The unnamed code was used to compute the mean nearest-neighbour distance, band gap and density of 10 crystals of space group Cmcm that contain fluorine with PBEsol. The table collects the results. The mean atomic mass is bookkeeping. It follows from the formula of each crystal.

| crystal | mean nearest-neighbour distance (Å) | band gap (eV) | mean atomic mass (u) | density (g/cm³) |
|---|---|---|---|---|
| BaAsF | 2.576 | 0.00 | 77 | 5.529 |
| Fe4Se3F5 | 2.080 | 0.00 | 46 | 4.896 |
| Fe4S3F5 | 2.058 | 0.00 | 35 | 4.059 |
| NaMgF3 | 2.053 | 6.71 | 21 | 3.117 |
| Fe4O3F5 | 1.939 | 0.00 | 31 | 4.636 |
| LiCu2F5 | 1.912 | 0.00 | 29 | 3.968 |
| RbBF4 | 1.645 | 7.59 | 29 | 2.627 |
| AgBF4 | 1.589 | 3.02 | 32 | 3.991 |
| NaBF4 | 1.558 | 7.93 | 18 | 2.498 |
| LiBF4 | 1.496 | 8.52 | 16 | 2.357 |

Crystals with a higher density mostly have a smaller band gap. The rule is not strict, though. AgBF4 and LiCu2F5 go against the trend. The density is 3.991 g/cm³ for AgBF4 and 3.968 g/cm³ for LiCu2F5. But the band gap is 3.02 eV for AgBF4 and 0.00 eV for LiCu2F5, so it is larger for AgBF4.

As a rule, PBEsol underestimates band gaps compared with measurements.